Calculations with MACE-MPA-0, carried out in MACE, yielded the shear modulus, volume per atom and formation energy of the 8 crystals of space group Imma that contain iron shown in the table.

```
crystal   shear modulus (GPa)  volume per atom (Å³)  formation energy (eV/atom)
LaMnFe                  17.21                 17.81                        0.13
MnFe2Co                 81.88                 11.63                        0.02
FePdB2                  54.39                  9.21                       -0.07
FeNi2Pt                101.97                 12.60                       -0.14
HfFeNi                  69.70                 14.09                       -0.38
ScFePd                  39.78                 16.19                       -0.40
MnFeCoS4                49.28                 15.05                       -0.46
ScInFeS4                25.31                 21.28                       -0.90
```

Among the crystals listed, ScInFeS4 has the largest volume per atom, at 21.28 Å³, and FePdB2 the smallest, at 9.21 Å³. A higher shear modulus is in general accompanied by a smaller volume per atom. The tendency is not followed by FeNi2Pt and FePdB2. Although the shear modulus of FeNi2Pt is higher (101.97 GPa against 54.39 GPa), its volume per atom is larger than that of FePdB2 (12.60 Å³ against 9.21 Å³).